Calculated density and lattice parameter a for crystals of space group Pm-3m that contain silicon

This table collects calculated density and lattice parameter a for 8 crystals of space group Pm-3m that contain silicon. The calculations used SevenNet-l3i5 and were carried out in SevenNet 0.13.0.

| crystal | density (g/cm³) | a (Å) |
|---|---|---|
| Cd3SiO | 6.661 | 4.5638 |
| Ca3SiO | 2.589 | 4.7238 |
| Ca3SiN | 2.413 | 4.8164 |
| SiPb3O | 8.506 | 5.0652 |
| CoNi3Si8 | 4.835 | 5.4048 |
| Ba3SiO | 4.733 | 5.4289 |
| CoRu3Si8 | 5.515 | 5.6115 |
| Ti3CoSi8 | 3.596 | 5.8215 |

The data give no clear connection between lattice parameter a and density. The lattice parameter a ranges from 4.5638 Å for Cd3SiO to 5.8215 Å for Ti3CoSi8. The 3 crystals that contain cobalt have a mean lattice parameter a of 5.6126 Å, against 4.9196 Å for the others.